# Volume per atom and density for a set of crystals of the ReO3 type

This table contains 13 crystals of the ReO3 type. Their volume per atom and density were computed with PBE in the unnamed code. No calculation is involved in the mean atomic mass, which is given by the formula of each crystal.

| crystal | mean atomic mass (u) | volume per atom (Å³) | density (g/cm³) |
|---|---|---|---|
| Nb3Ag | 97 | 31.1 | 5.2 |
| WTe3 | 142 | 38.7 | 6.1 |
| CsGe3 | 88 | 56.5 | 2.6 |
| CoCl3 | 41 | 25.3 | 2.7 |
| SnH3 | 30 | 15.6 | 3.2 |
| TiC3 | 21 | 16.6 | 2.1 |
| CuH3 | 17 | 8.4 | 3.3 |
| MoS3 | 48 | 25.7 | 3.1 |
| SiC3 | 16 | 13.0 | 2.1 |
| WS3 | 70 | 25.7 | 4.5 |
| Cu3N | 51 | 14.0 | 6.1 |
| Al3Cl | 29 | 39.6 | 1.2 |
| WSe3 | 105 | 30.2 | 5.8 |

As a rule, crystals whose density is higher also have a higher mean atomic mass. An exception is formed by CuH3 and CsGe3: CuH3 has the higher density (3.3 g/cm³ against 2.6 g/cm³), yet its mean atomic mass is lower (17 u against 88 u). The lower density of CsGe3 compared with CuH3, despite its heavier atoms, is explained by the greater volume per atom, 56.5 Å³ against 8.4 Å³. A steady rise of the density is found along the series WS3 4.5 g/cm³, WSe3 5.8 g/cm³, WTe3 6.1 g/cm³, where only one element changes down a group. A mean density of 5.5 g/cm³ is found for the 3 crystals that contain tungsten. The others average 3.2 g/cm³.